Calculated volume per atom and elastic constant C33 of crystals of space group P3m1

Here you will find 9 crystals of space group P3m1 with their volume per atom and elastic constant C33, each value calculated using MACE-MPA-0 as implemented in MACE 0.3.16.

```
crystal      volume per atom (Å³)  C33 (GPa)
V2Ni6Si3Ge                   11.8     208.21
Mg3Zn2CuO6                   12.2     154.04
MnNiPt                       13.8     276.88
NbSi4Ge2C3                   14.0     166.47
Al5Ga5As2C6                  14.1     206.72
Zn3SiS                       19.8      74.33
ZnGeAsP                      22.0     137.70
AlGa2As2P                    22.6     141.08
Hg6TeSe2S3                   30.0      73.23
```

By and large, the elastic constant C33 and the volume per atom move in opposite directions here: where the elastic constant C33 is higher, the volume per atom is usually smaller. Al5Ga5As2C6 runs against this trend. Its elastic constant C33 is higher than that of Mg3Zn2CuO6 (206.72 GPa against 154.04 GPa), yet its volume per atom is larger (14.1 Å³ against 12.2 Å³). Zn3SiS and Hg6TeSe2S3 have nearly the same elastic constant C33 (74.33 GPa and 73.23 GPa), but their volumes per atom differ clearly: 19.8 Å³ against 30.0 Å³.